For 6 crystals of two elements I computed the elastic constant C44 and elastic constant C12 with PET-OMAD-S in UPET 0.3.1, and the results are collected in the table below.

| crystal | C44 (GPa) | C12 (GPa) |
|---|---|---|
| HfO2 (P4_2/nmc) | 28.4 | 216.47 |
| Si3Ge11 (R3m) | 37.4 | 41.90 |
| Li3As (Cu3Au type) | 15.7 | 37.02 |
| SiPb2 (fluorite) | 2.4 | 33.55 |
| Li3Zn (Fm-3m) | 20.4 | 23.83 |
| SnSe (rock salt) | 10.0 | 16.62 |

Crystals with a higher elastic constant C44 tend to have a higher elastic constant C12 as well, though the trend is not strict. One pair that goes against the trend is Si3Ge11 and HfO2. The elastic constant C44 is 37.4 GPa for Si3Ge11 and 28.4 GPa for HfO2, while the elastic constant C12 is 41.90 GPa and 216.47 GPa, so the elastic constant C12 of Si3Ge11 is lower despite its higher elastic constant C44. The elastic constant C12 spans from 16.62 GPa for SnSe up to 216.47 GPa for HfO2.